## Mean nearest-neighbour distance and work function in a set of films with (001) faces that contain oxygen

The table below lists the mean nearest-neighbour distance and work function of 12 films with (001) faces that contain oxygen, all calculated with PBEsol in Quantum ESPRESSO 7.5.

```
crystal        crystal structure                     film  mean nearest-neighbour distance (Å)  work function (eV)
RuO2(001)                 rutile                    6.2 Å                               1.8552                 4.5
MoO2(001)               P4_2/mnm                    5.4 Å                               1.8926                 4.3
WO2(001)                P4_2/mnm                    5.3 Å                               1.9059                 3.9
Cu2AuO6(001)                   –   7 Å, Cu at the surface                               1.9673                 6.8
IrO2(001)               I4_1/amd                   12.1 Å                               1.9686                 5.0
Ni3Cu2O5(001)                  –  10 Å, Cu at the surface                               1.9774                 4.4
SrRuO3(001)                 Pnma                    5.5 Å                               2.0191                 4.3
CoO(001)               rock salt                   12.5 Å                               2.0275                 4.4
LaTiO3(001)                 Pnma                    8.3 Å                               2.0288                 2.7
Sr2VO4(001)               I4/mmm                   12.6 Å                               2.0961                 1.8
BaCaCuO3(001)                  –  13 Å, Ca at the surface                               2.1264                 3.0
Ba2RuO4(001)              I4/mmm                   20.0 Å                               2.2047                 2.0
```

The largest work function we found belongs to Cu2AuO6(001), at 6.8 eV. The smallest belongs to Sr2VO4(001), at 1.8 eV. Crystals with a larger work function mostly have a smaller mean nearest-neighbour distance. One case that goes against this is CoO(001) compared with WO2(001). With a work function of 4.4 eV against 3.9 eV, CoO(001) has the larger work function, but its mean nearest-neighbour distance of 2.0275 Å is larger than the 1.9059 Å of WO2(001). IrO2(001) compared with MoO2(001) does not follow the tendency either. With 5.0 eV against 4.3 eV, IrO2(001) has the larger work function, yet IrO2(001) has a mean nearest-neighbour distance of 1.9686 Å, which is larger than the 1.8926 Å we got for MoO2(001).